The table below lists the density of states near the Fermi level, volume per atom and density of 16 crystals of space group P-6m2, as calculated with rev-vdW-DF2 in VASP 6.6.1. The mean atomic mass is determined by the formula alone and does not come from the calculations.

\begin{tabular}{lrrrr}
\hline
crystal & DOS within 0.2 eV of the Fermi level (states/eV per atom) & mean atomic mass (u) & volume per atom (Å³) & density (g/cm³) \\
\hline
NbInTe2Se2 & 1.141 & 103.48 & 25.5 & 6.74 \\
NbReTe2S2 & 1.023 & 99.74 & 22.0 & 7.53 \\
WMoP2Br2 & 0.993 & 83.59 & 18.6 & 7.45 \\
InBPN & 0.864 & 42.65 & 17.6 & 4.02 \\
TaNbS4 & 0.854 & 67.02 & 19.4 & 5.72 \\
NbIN & 0.695 & 77.94 & 19.7 & 6.56 \\
NbWP2Cl2 & 0.548 & 68.27 & 17.8 & 6.35 \\
PtMoS4 & 0.514 & 69.88 & 18.6 & 6.23 \\
Al2B2SbN3 & 0.500 & 29.92 & 14.2 & 3.49 \\
TaMoSe2S2 & 0.495 & 83.16 & 19.9 & 6.94 \\
TiTaSi2 & 0.446 & 71.25 & 15.4 & 7.66 \\
TaMoSe4 & 0.437 & 98.80 & 21.3 & 7.70 \\
CrWTe4 & 0.409 & 124.37 & 25.5 & 8.09 \\
ZrWSn2S4 & 0.307 & 80.09 & 22.1 & 6.02 \\
ScGa2BN4 & 0.202 & 31.41 & 15.1 & 3.45 \\
CdPbTeSe & 0.062 & 131.55 & 38.5 & 5.67 \\
\hline
\end{tabular}

As a rule, the crystals with the higher mean atomic mass are also those with the larger volume per atom. This does not hold for TiTaSi2 and TaNbS4. The mean atomic mass of TiTaSi2 is higher (71.25 u against 67.02 u), but its volume per atom is smaller (15.4 Å³ against 19.4 Å³). CdPbTeSe is found to have the largest volume per atom in the table (38.5 Å³), while Al2B2SbN3 has the smallest (14.2 Å³).